This brief covers 12 crystals of space group P6/mmm. For each, it gives elastic constant C33 and longitudinal speed of sound. The values come from PET-MAD-S 1.6 calculations run in UPET.

| crystal | C33 (GPa) | longitudinal speed of sound (km/s) |
|---|---|---|
| Li2La | 42.2 | 3.13 |
| LiGa2 | 52.1 | 4.19 |
| ThZn2 | 70.9 | 3.49 |
| YGa2 | 80.5 | 4.72 |
| YSi2 | 149.4 | 5.36 |
| WSe3 | 180.6 | 4.31 |
| WS3 | 196.7 | 5.65 |
| Zr3NbB8 | 349.0 | 8.44 |
| WS2O | 410.0 | 6.31 |
| HfB2 | 414.3 | 6.42 |
| VB2 | 517.4 | 10.39 |
| WO3 | 527.0 | 7.03 |

Sorting by longitudinal speed of sound roughly sorts by elastic constant C33 too. The crystals with a higher longitudinal speed of sound mostly show a higher elastic constant C33. Not every pair fits. For Zr3NbB8, the longitudinal speed of sound is 8.44 km/s, higher than the 6.42 km/s of HfB2. Its elastic constant C33 of 349.0 GPa is lower than the 414.3 GPa of HfB2. The series WO3 527.0 GPa, WS3 196.7 GPa, WSe3 180.6 GPa changes one element, moving down its group. The elastic constant C33 decreases every time.